Calculated transverse speed of sound and elastic constant C13 of crystals that contain lithium

We consider here 12 crystals that contain lithium, whose transverse speed of sound and elastic constant C13 were computed with PET-OMAD-S in UPET 0.3.1 and are listed in the table that follows.

```
crystal     structure  transverse speed of sound (km/s)  C13 (GPa)
Li3Bi        P6_3/mmc                               2.0          2
Na2Li4HgPb     P4/mmm                               1.4         15
LiSb           P4/mmm                               1.7         19
LiBi           P4/mmm                               1.4         21
Li2InPb        P4/mmm                               1.5         24
Li2Cd4AuPt        R3m                               1.3         27
LiAs           P4/mmm                               2.2         30
LiCu2       CdI2 type                               2.3         36
LiLaSi       P6_3/mmc                               2.7         38
LiF          wurtzite                               3.1         41
Li7BiO6            R3                               3.7         50
Li2NbSbO6         R-3                               4.1        104
```

A higher elastic constant C13 tends to accompany a higher transverse speed of sound in this table. The tendency does not hold for Li2Cd4AuPt and Li3Bi. Although the elastic constant C13 of Li2Cd4AuPt is higher (27 GPa as against 2 GPa), its transverse speed of sound of 1.3 km/s is lower than the 2.0 km/s of Li3Bi. In the series LiAs 2.2 km/s, LiSb 1.7 km/s, LiBi 1.4 km/s, only one element changes, moving down a group of the periodic table, and the transverse speed of sound falls at each step. The transverse speed of sound ranges from 1.3 km/s for Li2Cd4AuPt to 4.1 km/s for Li2NbSbO6.